**Calculated densities of states near the Fermi level of crystals of four elements**

Using r2SCAN calculations run in GPAW, the densities of states near the Fermi level were determined for 11 crystals of four elements. The results are shown below. The crystal structures used here had been relaxed beforehand with PBEsol. The mean atomic mass given in the table is not a calculated result but follows directly from the chemical formula.

| crystal | structure | mean atomic mass (u) | DOS within 0.2 eV of the Fermi level (states/eV per atom) |
|---|---|---|---|
| KVTl2F6 | Fm-3m | 61.28 | 0.750 |
| YPb2PS6 | Fm-3m | 72.66 | 0.245 |
| Cu2AgAuSn2 | I4mm | 111.56 | 0.299 |
| GaCu2AgTe4 | I-42m | 101.89 | 0.577 |
| WMoSi2Ge2 | P4/mmm | 80.20 | 0.101 |
| ScPb2PS6 | Fm-3m | 68.27 | 0.392 |
| Nb2CoCuSn2 | P3m1 | 90.95 | 0.703 |
| Ti3TaSi3Ge | Pm | 60.18 | 0.444 |
| Ba6NaLiN2 | P-6m2 | 88.19 | 0.686 |
| LiAlPCl | P6_3mc | 25.09 | 0.350 |
| Sc6SnB2Sb | P4/mmm | 53.18 | 0.333 |

Of the crystals listed, KVTl2F6 has the highest density of states near the Fermi level (0.750 states/eV per atom), while the lowest density of states near the Fermi level belongs to WMoSi2Ge2 (0.101 states/eV per atom). Here the density of states near the Fermi level varies without any evident dependence on the mean atomic mass. Comparing KVTl2F6 with Ti3TaSi3Ge is instructive here: their mean atomic mass differs only slightly, 61.28 u against 60.18 u, while their density of states near the Fermi level is clearly different, 0.750 states/eV per atom against 0.444 states/eV per atom.